**Volume per atom, density and density of states near the Fermi level of crystals of two elements**

Here we look at 15 crystals of two elements. Their volume per atom, density and density of states near the Fermi level were calculated with PBE, using the unnamed code, and are given in the table.

```
crystal	structure	volume per atom (Å³)	density (g/cm³)	DOS within 0.2 eV of the Fermi level (states/eV per atom)
Ni4Pd	R-3m	11.97	9.468	1.7
Ni3Pt	Fm-3m	12.32	12.504	1.7
FeN	rock salt	8.37	6.927	1.3
CoPd	C2/m	13.34	10.295	1.2
NiMo	P4/mmm	13.41	9.576	1.0
FeNi	Cccm	11.35	8.379	1.0
FeCo	Cmmm	11.43	8.337	0.8
Fe2B	I4/mcm	9.00	7.536	0.8
NiSi	rock salt	13.32	5.409	0.6
WMo	CsCl type	15.95	14.560	0.5
InPb	CsCl type	29.93	8.934	0.5
Al2Sn	Pnnm	23.92	3.996	0.5
GeSn	F222	23.93	6.640	0.5
WAs2	C2/m	17.30	10.675	0.4
Zn2Al5	C2/m	16.21	3.889	0.4
```

In general, the volume per atom goes down as the density of states near the Fermi level goes up, although not in every case. One case that goes against this is Ni3Pt compared with Fe2B. With a density of states near the Fermi level of 1.7 states/eV per atom against 0.8 states/eV per atom, Ni3Pt has the higher density of states near the Fermi level, but its volume per atom of 12.32 Å³ is larger than the 9.00 Å³ of Fe2B.

We split the table into the 4 crystals that contain iron and the others. The mean volume per atom is 10.04 Å³ for the first group and 17.42 Å³ for the second. The largest volume per atom we found belongs to InPb, at 29.93 Å³. The smallest belongs to FeN, at 8.37 Å³.